Table of maximum shift of a host atom and maximum gap near the Fermi level for point defects in crystals that contain titanium

The table contains 13 point defects in crystals that contain titanium. For each crystal it shows the maximum shift of a host atom and maximum gap near the Fermi level, calculated with PBEsol in Quantum ESPRESSO.

| crystal | crystal structure | defect | max. shift of a host atom (Å) | max. gap near the Fermi level (eV) |
|---|---|---|---|---|
| TiSi3O8 | C2/m | O vacancy (site 3 of 3), cell of 35 atoms | 0.075 | 0.85 |
| ZrTi3O8 | Cm | Li interstitial, cell of 37 atoms | 0.086 | 2.56 |
| HfTiO4 | P2_1 | Ti-on-Hf antisite, cell of 24 atoms | 0.136 | 2.53 |
| SrTiO3 | cubic perovskite | Sr-on-Ti antisite, cell of 40 atoms | 0.158 | 1.98 |
| BaSrTi2O6 | Cm | Ti vacancy (site 2 of 2), cell of 29 atoms | 0.191 | 1.71 |
| Zr2HfTiO8 | I-4 | Zr interstitial, cell of 25 atoms | 0.271 | 2.14 |
| BaTiO3 | Amm2 | Ti vacancy, −2.4% biaxial strain in the (001) plane, cell of 29 atoms | 0.276 | 2.43 |
| TiSiO4 | F-43m | O vacancy, cell of 23 atoms | 0.298 | 2.52 |
| TiO2 | I4_1/amd | H interstitial, cell of 31 atoms | 0.311 | 2.32 |
| BaSr2Ti3O9 | P4/mmm | O interstitial, cell of 31 atoms | 0.493 | 1.49 |
| ZrTiPb2O6 | Pmm2 | O vacancy (next to 1 Zr), cell of 29 atoms | 0.657 | 1.64 |
| TiGeO4 | Cmmm | O vacancy (next to 1 Ge and 2 Ti), cell of 23 atoms | 0.695 | 1.14 |
| Ba2HfTiO6 | Amm2 | Ba interstitial, cell of 31 atoms | 0.736 | 2.18 |

Of all crystals in the table, the Li interstitial in ZrTi3O8 has the largest maximum gap near the Fermi level and the O vacancy in TiSi3O8 the smallest. The maximum shift of a host atom does not follow the maximum gap near the Fermi level in any clear way for these crystals. The Zr interstitial in Zr2HfTiO8 and the Ba interstitial in Ba2HfTiO6 have nearly the same maximum gap near the Fermi level (2.14 eV and 2.18 eV), but clearly different maximum shifts of a host atom (0.271 Å and 0.736 Å).